Films with (100) faces that contain oxygen and their calculated electron affinity and minimum direct gap

Each of the 12 films with (100) faces that contain oxygen in the table was calculated with PBE0@PBE using GPAW, and the columns give their electron affinity and minimum direct gap. The crystal structures used here had been relaxed beforehand with r2SCAN.

| crystal | crystal structure | film | electron affinity (eV) | minimum direct gap (eV) |
|---|---|---|---|---|
| InHO2(100) | Pmn2_1 | 8.3 Å | 4.04 | 3.8 |
| MgSb2O6(100) | P4_2/mnm | 7.1 Å | 5.64 | 4.3 |
| SnSiO4(100) | P-42_1m | 6.8 Å | 4.69 | 4.7 |
| HfNbNO3(100) | P2_1 | 9.9 Å | 3.45 | 4.8 |
| GeO2(100) | rutile | 4.4 Å | 5.18 | 5.3 |
| Sr2HfSnO6(100) | I4/m | 5.7 Å | 1.74 | 5.4 |
| SiGeO4(100) | Cmmm | 9.2 Å | 4.17 | 5.4 |
| LaLuO3(100) | P2_1/m | 11.9 Å | 1.32 | 5.8 |
| BaZrO3(100) | I4/mcm | 11.9 Å | 1.38 | 6.2 |
| HfO2(100) | rutile | 12.0 Å | 2.58 | 6.7 |
| SiO2(100) | P4_12_12 | 7.6 Å | 1.32 | 8.3 |
| CaSO4(100) | Cmcm | 10.5 Å | 0.89 | 8.4 |

Of the crystals listed, CaSO4(100) has the largest minimum direct gap, 8.4 eV, and InHO2(100) the smallest, 3.8 eV. There is a general tendency in the table for the minimum direct gap to be smaller when the electron affinity is larger. The trend does not hold for GeO2(100) and InHO2(100). With 5.18 eV, GeO2(100) has the larger electron affinity (against 4.04 eV for InHO2(100)), but its minimum direct gap is larger: 5.3 eV against 3.8 eV.